### Computed band gaps of crystals that contain indium

We calculated band gaps for 6 crystals that contain indium. The method was PBEsol. The program was FLEUR MaX-R8.1. The results are listed below. The crystal structures were relaxed with r2SCAN before these calculations. The mean atomic mass is derived from the formula, not from the calculations.

\begin{tabular}{lrr}
\hline
crystal & mean atomic mass (u) & band gap (eV) \\
\hline
Sc2In2BN5 (R3m) & 40 & 0.862 \\
Sc2In2N3F3 (C2) & 42 & 1.700 \\
ScInN2 (P4/mmm) & 47 & 0.464 \\
YInN2 (C2/m) & 58 & 1.194 \\
AlIn4Sb4As (R-3m) & 105 & 0.000 \\
In5Ag2Au3 (Pm) & 138 & 0.000 \\
\hline
\end{tabular}

A larger band gap tends to go with a lower mean atomic mass. Sc2In2N3F3 and Sc2In2BN5 are one exception to this. The band gap of Sc2In2N3F3 is larger (1.700 eV against 0.862 eV). Its mean atomic mass is higher (42 u against 40 u).

Expect the PBEsol band gaps to be somewhat low. Measured gaps are usually larger.